Each of the 14 crystals that contain fluorine in this table has its birefringence and formation energy given, calculated with PBEsol in the unnamed code.

```
crystal                    birefringence, extraordinary less ordinary index  formation energy (eV/atom)
Cs2PtClF5 (I4mm)                                                     0.0312                       -2.04
CsAs4F13 (I-4)                                                       0.0194                       -2.26
CsMgF3 (cubic perovskite)                                            0.0000                       -3.21
Cs2SnF6 (Fm-3m)                                                      0.0000                       -2.77
LiF (rock salt)                                                      0.0000                       -2.96
CsZnF3 (cubic perovskite)                                            0.0000                       -2.50
In2SiF6 (Fm-3m)                                                      0.0000                       -2.54
Tl2SiF6 (Fm-3m)                                                      0.0000                       -2.65
NaMgF3 (cubic perovskite)                                            0.0000                       -3.19
Y2ScInF12 (I-42m)                                                   -0.0045                       -3.64
Cs2LiGaF6 (P-3m1)                                                   -0.0066                       -2.85
BaSrPbF6 (P3m1)                                                     -0.0183                       -3.39
Cs2PtCl5F (I4mm)                                                    -0.0749                       -1.49
PbClF (P4/nmm)                                                      -0.1361                       -1.82
```

The formation energy ranges from -3.64 eV/atom for Y2ScInF12 up to -1.49 eV/atom for Cs2PtCl5F. Knowing the birefringence of a crystal in this table tells us little about its formation energy. Split the table: 3 crystals contain chlorine. Their mean formation energy is -1.78 eV/atom, against -2.91 eV/atom for the rest.